The calculations cover 16 sheets that contain sulfur. They were run with r2SCAN in GPAW. The table collects the resulting minimum direct gap, ionisation energy and electron affinity. The geometries come from an earlier relaxation with PBE+D3(BJ).

```
crystal,form,minimum direct gap (eV),ionisation energy (eV),electron affinity (eV)
TiSnS4,2 layers,0.97,6.7,6.4
ZrSnS4,single layer,1.29,6.9,6.3
TiS2,3 layers,1.05,6.5,6.2
Hf2TiS6,single layer,0.83,6.4,5.6
ZrS2,3 layers,1.95,6.7,5.4
HfTeS,"parallel, S over Te",0.81,5.5,5.3
HfS2,4 layers,2.22,6.6,5.2
SnS2,2 layers,2.07,7.1,5.2
PtS2,3 layers,1.24,5.6,5.0
PtSnS4,2 layers,1.59,6.4,4.9
InS,"turned 180°, S over a hollow",1.76,6.3,4.6
MoS2,single layer,1.88,6.1,4.3
Al2SeS,3 layers,2.84,5.9,4.1
WS2,3 layers,1.99,5.3,4.1
NbS2Cl2,2 layers,1.74,5.8,4.0
As2S3,2 layers,2.29,5.8,3.5
```

The highest ionisation energy in the table is that of SnS2. The lowest is that of WS2. The electron affinity and the ionisation energy tend to go together. A larger electron affinity mostly comes with a higher ionisation energy. An exception appears with HfTeS and InS. Of the two, HfTeS has the larger electron affinity: 5.3 eV versus 4.6 eV. Its ionisation energy, however, is lower: 5.5 eV versus 6.3 eV. Likewise, compare TiS2 with SnS2. The electron affinity of TiS2 is 6.2 eV, and that of SnS2 is 5.2 eV. The larger electron affinity belongs to TiS2. The ionisation energy of TiS2 is nevertheless lower, with 6.5 eV against 7.1 eV. HfTeS and SnS2 have nearly the same electron affinity: 5.3 eV and 5.2 eV. Their ionisation energy differs clearly: 5.5 eV against 7.1 eV. Among the crystals that contain tin, 4 in all, the mean ionisation energy is 6.8 eV. Among the remaining ones it is 6.0 eV.